Each row of the table is one of 9 crystals that contain lanthanum, and the columns give the volume per atom and band gap. These values were obtained by calculation with PBE in Quantum ESPRESSO.

<table>
<tr><th>crystal</th><th>structure</th><th>volume per atom (Å³)</th><th>band gap (eV)</th></tr>
<tr><td>LaPd5</td><td>P6/mmm</td><td>18.9</td><td>0.0</td></tr>
<tr><td>LaAgO3</td><td>cubic perovskite</td><td>13.8</td><td>0.0</td></tr>
<tr><td>LaSi2</td><td>P4_332</td><td>22.3</td><td>0.0</td></tr>
<tr><td>LaNi2Sn2</td><td>I4/mmm</td><td>21.3</td><td>0.0</td></tr>
<tr><td>CsLaNi4As4</td><td>C2/m</td><td>20.0</td><td>0.0</td></tr>
<tr><td>LaInPd</td><td>P-62m</td><td>24.5</td><td>0.0</td></tr>
<tr><td>LaTaN2F2</td><td>Cmc2_1</td><td>15.0</td><td>2.3</td></tr>
<tr><td>La2SnPbO6</td><td>R-3</td><td>16.5</td><td>2.6</td></tr>
<tr><td>LaIn3B4O12</td><td>R32</td><td>11.9</td><td>3.2</td></tr>
</table>

For volume per atom, the table runs from 11.9 Å³ for LaIn3B4O12 up to 24.5 Å³ for LaInPd. There is a tendency here, though not a strict law. A larger volume per atom generally goes with a smaller band gap. Not every pair follows this rule. La2SnPbO6 has a larger volume per atom than LaAgO3 (16.5 Å³ against 13.8 Å³), yet its band gap is larger: 2.6 eV against 0.0 eV. The 3 crystals that contain oxygen have a mean volume per atom of 14.1 Å³. For the others the mean is 20.3 Å³.

Calculations with PBE usually underestimate band gaps compared with measurements. These calculations do not settle whether all of the crystals can be made. Some of them have so far only been studied on paper.